Table of effective electron mass, mean nearest-neighbour distance and density for crystals that contain silver

Here are 10 crystals that contain silver with their effective electron mass, mean nearest-neighbour distance and density. The values come from r2SCAN calculations run in GPAW 26.7.0. No calculation is behind the mean atomic mass. It is read off the formula.

```
crystal	structure	electron mass (mₑ)	mean atomic mass (u)	mean nearest-neighbour distance (Å)	density (g/cm³)
AlGaAg2Te4	I-4	0.116	102.9	2.67	5.59
NaAgSe	P4/nmm	0.134	69.9	2.82	4.95
AgI	zinc blende	0.207	117.4	2.86	5.43
AgSbO3	R-3	0.261	55.5	2.07	6.69
KAgI2	P-3m1	0.271	100.2	3.21	4.69
Ag2Se	Pn-3m	0.278	98.2	2.45	5.42
AgAsO3	R3m	0.335	46.2	1.81	5.28
AgPO3	R3m	0.454	37.4	1.69	4.46
Ag2PbO2	C2/c	0.535	91.0	2.13	8.56
LaAgO2	R-3m	0.770	69.7	2.14	5.94
```

On the whole, mean atomic mass goes up with mean nearest-neighbour distance: where the mean nearest-neighbour distance is larger, the mean atomic mass tends to be higher too. NaAgSe and Ag2Se go against this. NaAgSe has the larger mean nearest-neighbour distance of the two (2.82 Å against 2.45 Å), yet its mean atomic mass is lower: 69.9 u against 98.2 u. The mean nearest-neighbour distance hardly differs between NaAgSe (2.82 Å) and AgI (2.86 Å), yet the mean atomic mass does: 69.9 u against 117.4 u.